Table of density, formation energy and volume per atom for crystals of four elements

Below are the density, formation energy and volume per atom of 12 crystals of four elements. None of these numbers are measured. They come from rev-vdW-DF2 calculations done in VASP. Unlike the other columns, the mean atomic mass does not depend on the calculations. It is given by the formula.

```
crystal     structure  mean atomic mass (u)  density (g/cm³)  formation energy (eV/atom)  volume per atom (Å³)
Mo2TeSeS2        P3m1                 77.10              6.3                       -0.71                20.245
Bi4TeSe3S2         Cm                126.46              7.3                       -0.40                28.930
CuBiTeCl2        Cmcm                 94.21              6.1                       -0.57                25.641
ZrPt2SnS8          P2                 71.38              5.6                       -0.76                21.100
WMo3Te6S2       P-6m2                108.45              7.7                       -0.35                23.296
SnPb4TeSe4        R3m                139.10              7.7                       -0.52                29.918
WSiBi2O8           Pm                 63.16              6.9                       -1.97                15.218
Cd7SnSe6S2       P4mm                 90.22              6.5                       -0.52                22.947
HfVSe2S2         P3m1                 75.25              5.9                       -1.14                21.050
NbWSe2S2         P3m1                 83.13              6.9                       -0.88                19.963
TiVSnSe6         P3m1                 76.82              5.6                       -0.67                22.634
HfSiSnC          Pmm2                 84.32              7.7                        0.38                18.255
```

If you compare mean atomic masses and formation energies, the crystals with the higher mean atomic masses mostly also have the higher formation energies. SnPb4TeSe4 goes against this. Its mean atomic mass is higher than that of HfSiSnC (139.10 u against 84.32 u), yet its formation energy is lower (-0.52 eV/atom against 0.38 eV/atom).

A similar case is NbWSe2S2 against TiVSnSe6. The mean atomic mass of NbWSe2S2 is higher (83.13 u versus 76.82 u), but its formation energy of -0.88 eV/atom is lower than the -0.67 eV/atom of TiVSnSe6. Splitting the table helps here: the 3 crystals that contain tungsten average -1.07 eV/atom in formation energy, the others -0.55 eV/atom. One caveat: whether all of these crystals can be made is not something this kind of calculation answers, and some exist only on paper.